## Computed minimum direct gap and electron affinity for a set of films that contain zinc

For 11 films that contain zinc, the minimum direct gap and electron affinity were calculated with HSE06, using the unnamed plane-wave code. The table collects the results.

| crystal | crystal structure | film | minimum direct gap (eV) | electron affinity (eV) |
|---|---|---|---|---|
| LaZnPO(101) | P4/nmm | 3.6 Å | 2.635 | 1.7 |
| ZrZnN2(11-20) | P3m1 | 6.5 Å | 3.258 | 1.7 |
| Sr2ZnCu2S2O2(100) | I4/mmm | 6.0 Å | 1.608 | 2.8 |
| MgZnTe2(110) | I-42d | 15.5 Å | 2.887 | 3.1 |
| ZnP2(100) | Pna2_1 | 9.2 Å | 2.389 | 3.3 |
| Mg2ZnCd2S5(100) | Imm2 | 6.0 Å | 3.147 | 3.4 |
| ZnSiO3(11-20) | R-3 | 9.5 Å | 4.761 | 3.5 |
| ZnBeTe2(110) | I-42d | 6.2 Å | 2.498 | 3.6 |
| ZnCd4Te4Se(100) | I-4m2 | 9.0 Å | 2.122 | 3.7 |
| ZnMoO4(110) | P2/c | 3.6 Å | 4.908 | 3.8 |
| Zn2GeSnAs4(100) | I-4 | 11.5 Å | 1.073 | 4.5 |

The electron affinity does not follow the minimum direct gap in any clear way within this set.